### Maximum zone-centre phonon frequency without LO shift and density of crystals that contain tin

We calculated the maximum zone-centre phonon frequency without LO shift and density for 16 crystals that contain tin, using SevenNet-l3i5 in SevenNet, and collected the results in the table that follows. The mean atomic mass isn't a result of the calculations. It follows directly from the formula.

```
crystal,mean atomic mass (u),"max. phonon at Γ, no LO shift (cm⁻¹)",density (g/cm³)
Zn2Sn2SeS3 (P3m1),67.9,273.6,4.14
Na2Sn2O5 (P4/mmm),40.4,720.6,4.72
Si2GeSnC2 (P3m1),45.3,815.3,4.82
SiGeSn2O6 (R3),43.4,708.2,4.84
ZrTiSn2O6 (Amm2),47.3,833.1,5.39
BaAl2SnO6 (P4/mmm),40.6,826.3,6.00
Ba3Zr2SnO9 (Cmmm),57.1,729.8,6.26
SnO2 (P4_2/mnm),50.2,723.8,6.62
SnSeO (P2_13),71.2,363.8,6.75
Zr5AgSn3 (P6_3/mcm),102.2,194.8,7.70
LaSn2PbO6 (R32),68.0,427.7,7.72
Zr2SnPb3O9 (Amm2),71.1,710.8,7.91
In3Ag2AuSn2 (Pm),124.3,136.1,8.37
ZrSn2Pb3O9 (P4/mmm),72.9,706.2,8.44
CuPd2Sn3 (R-3c),105.4,205.6,8.62
Ni2WSn (Heusler),105.0,166.2,12.29
```

If you run down the column, Ni2WSn has the highest density at 12.29 g/cm³, and Zn2Sn2SeS3 has the lowest at 4.14 g/cm³. There is a tendency here: where the density is higher, the mean atomic mass is usually higher too.

Compare BaAl2SnO6 with Zn2Sn2SeS3. The density is higher for BaAl2SnO6 (6.00 g/cm³ against 4.14 g/cm³), but the mean atomic mass of BaAl2SnO6 is lower (40.6 u against 67.9 u). Zn2Sn2SeS3 is less dense than BaAl2SnO6 even though its atoms are heavier, and the reason is that they take up more room, with a volume per atom of 27.243 Å³ against 11.242 Å³. In3Ag2AuSn2 and ZrSn2Pb3O9 have nearly the same density, 8.37 g/cm³ and 8.44 g/cm³, yet their mean atomic masses are clearly apart, at 124.3 u and 72.9 u.